Point defects in crystals that contain silicon: outward shift of the neighbours and defect formation energy

Table below has 13 point defects in crystals that contain silicon. Columns: outward shift of the neighbours and defect formation energy. All values calculated with PBEsol in VASP 6.6.1.

```
crystal	crystal structure	defect	mean outward shift of neighbours (Å)	defect formation energy (eV)
Si5Sn	P-3m1	Si vacancy (site 2 of 5), cell of 35 atoms	-0.47	1.2
Mg2SiSnN4	I-4	Si-on-Mg antisite (site 2 of 2), cell of 40 atoms	-0.29	2.2
Si4GeC3	P-43m	Ge vacancy, cell of 31 atoms	-0.12	0.9
PtRuRe2Si2	Pmn2_1	Si vacancy (next to 3 Pt, 5 Re and 1 Ru), cell of 23 atoms	-0.12	2.7
SiSn3C4	P-43m	C vacancy, cell of 31 atoms	-0.05	1.5
HfSiS	P4/nmm	S vacancy, −1% biaxial strain in the (001) plane, cell of 23 atoms	-0.02	3.6
SiPb3C2	–	Si-on-Pb antisite (next to 1 Si), sheet, cell of 24 atoms	-0.01	0.9
HfCo2Si2	I4/mmm	Co-on-Hf antisite, cell of 25 atoms	0.00	3.7
Ti2Pt2SiGe	R3m	Ti vacancy (site 1 of 2), cell of 23 atoms	0.01	4.5
W4Si5Ge3	Pm	Si-on-W antisite (site 1 of 4), cell of 24 atoms	0.02	4.1
Zr4Co7Si6	Im-3m	Si-on-Co antisite (6-fold site), cell of 34 atoms	0.08	2.9
Si5SnC6	P3m1	Si-on-C antisite (site 5 of 6), cell of 48 atoms	0.23	3.7
HfSi2N4	R3m	Si vacancy (3-fold site), cell of 27 atoms	0.36	5.5
```

Sorting by defect formation energy roughly sorts by outward shift of the neighbours too. A higher defect formation energy mostly goes with a larger outward shift of the neighbours. The Si-on-Mg antisite in Mg2SiSnN4 is an exception with respect to the Si-on-Pb antisite in SiPb3C2. Its defect formation energy is higher (2.2 eV against 0.9 eV), but its outward shift of the neighbours is smaller (-0.29 Å against -0.01 Å).

Largest value of outward shift of the neighbours is for the Si vacancy in HfSi2N4 (0.36 Å). Smallest is for the Si vacancy in Si5Sn (-0.47 Å). Mean outward shift of the neighbours for the 3 crystals that contain hafnium: 0.11 Å. For the rest: -0.07 Å. The defects are neutral. Their energies are for atoms exchanged with the pure elements.